# Table of work function, surface energy and density of states near the Fermi level for films with (010) faces

The table below gives the work function, surface energy and density of states near the Fermi level of 15 films with (010) faces. I calculated all values with PBEsol in VASP 6.6.1.

```json
[
  {"crystal": "TaNbB2(010)", "crystal structure": "Amm2", "film": "6.5 Å", "work function (eV)": 4.2, "surface energy (J/m²)": 4.31, "DOS within 0.2 eV of the Fermi level (states/eV per atom)": 0.660},
  {"crystal": "HfTiN(010)", "crystal structure": "Cmmm", "film": "15.0 Å", "work function (eV)": 3.6, "surface energy (J/m²)": 2.85, "DOS within 0.2 eV of the Fermi level (states/eV per atom)": 0.746},
  {"crystal": "Ni2Si(010)", "crystal structure": "Pnma", "film": "5.6 Å", "work function (eV)": 5.0, "surface energy (J/m²)": 2.29, "DOS within 0.2 eV of the Fermi level (states/eV per atom)": 0.612},
  {"crystal": "Ti3MoCN(010)", "crystal structure": "Imm2", "film": "8.4 Å", "work function (eV)": 3.7, "surface energy (J/m²)": 2.18, "DOS within 0.2 eV of the Fermi level (states/eV per atom)": 0.841},
  {"crystal": "TiSi2(010)", "crystal structure": "Fddd", "film": "6.1 Å", "work function (eV)": 4.7, "surface energy (J/m²)": 2.15, "DOS within 0.2 eV of the Fermi level (states/eV per atom)": 0.611},
  {"crystal": "ZrHfSi2(010)", "crystal structure": "P2_1/m", "film": "3.8 Å", "work function (eV)": 4.0, "surface energy (J/m²)": 2.15, "DOS within 0.2 eV of the Fermi level (states/eV per atom)": 0.631},
  {"crystal": "CoPtSiGe(010)", "crystal structure": "Pmc2_1", "film": "12.1 Å", "work function (eV)": 4.7, "surface energy (J/m²)": 2.00, "DOS within 0.2 eV of the Fermi level (states/eV per atom)": 0.357},
  {"crystal": "Zn4Ni3Ag(010)", "crystal structure": "Cmmm", "film": "12.0 Å", "work function (eV)": 4.5, "surface energy (J/m²)": 1.98, "DOS within 0.2 eV of the Fermi level (states/eV per atom)": 0.426},
  {"crystal": "NiPdSi2(010)", "crystal structure": "Pmn2_1", "film": "21.5 Å", "work function (eV)": 4.8, "surface energy (J/m²)": 1.94, "DOS within 0.2 eV of the Fermi level (states/eV per atom)": 0.347},
  {"crystal": "NiPtGe(010)", "crystal structure": "Pmmn", "film": "11.0 Å", "work function (eV)": 5.0, "surface energy (J/m²)": 1.76, "DOS within 0.2 eV of the Fermi level (states/eV per atom)": 0.604},
  {"crystal": "Zr6CN5(010)", "crystal structure": "Cmmm", "film": "13.7 Å", "work function (eV)": 2.4, "surface energy (J/m²)": 1.47, "DOS within 0.2 eV of the Fermi level (states/eV per atom)": 0.286},
  {"crystal": "Si3Sn2C(010)", "crystal structure": "Imm2", "film": "17.7 Å", "work function (eV)": 4.4, "surface energy (J/m²)": 1.13, "DOS within 0.2 eV of the Fermi level (states/eV per atom)": 0.233},
  {"crystal": "Zn2Al3(010)", "crystal structure": "Immm", "film": "14.2 Å", "work function (eV)": 4.1, "surface energy (J/m²)": 1.02, "DOS within 0.2 eV of the Fermi level (states/eV per atom)": 0.347},
  {"crystal": "FeTe2(010)", "crystal structure": "Pnnm", "film": "6.2 Å", "work function (eV)": 4.8, "surface energy (J/m²)": 1.02, "DOS within 0.2 eV of the Fermi level (states/eV per atom)": 1.258},
  {"crystal": "TaAsO(010)", "crystal structure": "P2_1/c", "film": "11.3 Å", "work function (eV)": 4.6, "surface energy (J/m²)": 1.00, "DOS within 0.2 eV of the Fermi level (states/eV per atom)": 0.322}
]
```

Of the crystals in the table, 3 contain nitrogen. Their mean work function is 3.2 eV, compared with 4.6 eV for the remaining ones. I find no clear connection between the work function and the surface energy of these crystals.